**Crystals of space group Im-3m that contain cobalt: shear modulus and lattice parameter a**

For 8 crystals of space group Im-3m that contain cobalt, the table gives the shear modulus and lattice parameter a that PET-OMat-S calculations in UPET yield.

<table>
<tr><th>crystal</th><th>shear modulus (GPa)</th><th>a (Å)</th></tr>
<tr><td>Al3FeCo4</td><td>100.5</td><td>5.70</td></tr>
<tr><td>Al3GaCo4</td><td>90.6</td><td>5.72</td></tr>
<tr><td>Al4Co3Ni</td><td>79.0</td><td>5.72</td></tr>
<tr><td>HfV3Co4</td><td>69.3</td><td>5.95</td></tr>
<tr><td>Fe4Co3Pt</td><td>43.7</td><td>5.82</td></tr>
<tr><td>Fe4Co3Ni</td><td>43.7</td><td>5.68</td></tr>
<tr><td>Co4Si3Ge</td><td>35.2</td><td>5.64</td></tr>
<tr><td>Fe4Co3Pd</td><td>34.8</td><td>5.81</td></tr>
</table>

In this table, the shear modulus and the lattice parameter a show no clear relation. When one element moves down its group and the rest stays the same, the lattice parameter a increases each time: Fe4Co3Ni 5.68 Å, Fe4Co3Pd 5.81 Å, Fe4Co3Pt 5.82 Å.